### Values of change in volume per atom and distance to the site's neighbours in point defects in crystals that contain tellurium

Calculations with MACE-MPA-0, run in MACE, provide the change in volume per atom and distance to the site's neighbours of the 15 point defects in crystals that contain tellurium below.

```
crystal      crystal structure                      defect  change in volume (%)  mean distance to neighbours (Å)
K2MnTe2                   Ibam  Bi-doped, cell of 30 atoms                   3.3                             3.08
Mg6TeSe3S2                P3m1  Cl-doped, cell of 36 atoms                   0.7                             2.81
ZnCuAgSiTe4                I-4  Ga-doped, cell of 32 atoms                   0.7                             2.67
MgTe                  wurtzite  Cd-doped, cell of 36 atoms                   0.5                             2.88
MgZnCdTe3                 P3m1  Bi-doped, cell of 36 atoms                   0.5                             2.87
Pt3Te4Se2                   Cm                    4.17% Bi                   0.3                             2.77
In2CuAgTe4                 I-4  Cd-doped, cell of 32 atoms                  -0.1                             2.85
CdTe                  wurtzite                    5.56% Ga                  -0.4                             2.76
Zn2TeS                     R3m  Br-doped, cell of 28 atoms                  -0.5                             2.73
AlCuTeS             I2_12_12_1  Si-doped, cell of 32 atoms                  -0.6                             2.41
Ga2TeS2                 I4_1md  Ge-doped, cell of 30 atoms                  -0.8                             2.40
Sc6TeO12                   R-3  Ti-doped, cell of 38 atoms                  -1.1                             2.03
Pb2TeS                    R-3m                    14.3% As                  -1.3                             3.04
HgTe               zinc blende  As-doped, cell of 32 atoms                  -1.9                             2.63
KLiTe                   P4/nmm  Na-doped, cell of 24 atoms                  -2.1                             3.49
```

The table reveals no clear link between the change in volume per atom and the distance to the site's neighbours. Of all entries, Bi-doped K2MnTe2 has the largest change in volume per atom (3.3 %) and Na-doped KLiTe the smallest change in volume per atom (-2.1 %).